Comparing electron affinity, ionisation energy and minimum direct gap across films with (110) faces that contain oxygen

I calculated the electron affinity, ionisation energy and minimum direct gap of 10 films with (110) faces that contain oxygen with PBE. The program used was VASP. The results are collected in the table. The structures used here come from an earlier relaxation with PBEsol.

| crystal | crystal structure | film | electron affinity (eV) | ionisation energy (eV) | minimum direct gap (eV) |
|---|---|---|---|---|---|
| ScPO4(110) | I4_1/amd | 9.3 Å | 3.57 | 7.8 | 4.3 |
| HfSiO4(110) | I4_1/amd | 7.0 Å | 3.53 | 7.8 | 4.3 |
| Mg2As2O7(110) | C2/m | 15.3 Å | 4.14 | 7.6 | 3.5 |
| MgV2O6(110) | C2/m | 13.0 Å | 5.23 | 7.5 | 2.3 |
| ZrTiO4(110) | Pmc2_1 | 10.7 Å | 4.17 | 7.3 | 3.2 |
| ZrO2(110) | I4_1/amd | 5.7 Å | 2.72 | 6.7 | 3.9 |
| Cu4SeO(110) | P-43m | 13.2 Å | 4.68 | 5.1 | 0.5 |
| Mg3Zn2O5(110) | I4/mmm | 6.4 Å | 2.73 | 4.9 | 2.7 |
| Mg2CdO3(110) | I4/mmm | 6.7 Å | 3.11 | 4.6 | 2.2 |
| MgZnO2(110) | – | 8 Å, Zn at the surface | 3.18 | 4.5 | 2.7 |

In most cases, a larger minimum direct gap goes with a higher ionisation energy. Comparing MgZnO2(110) and Cu4SeO(110) shows an exception. The minimum direct gap is larger for MgZnO2(110) (2.7 eV) than for Cu4SeO(110) (0.5 eV). The ionisation energy, however, is lower for MgZnO2(110) (4.5 eV) than for Cu4SeO(110) (5.1 eV).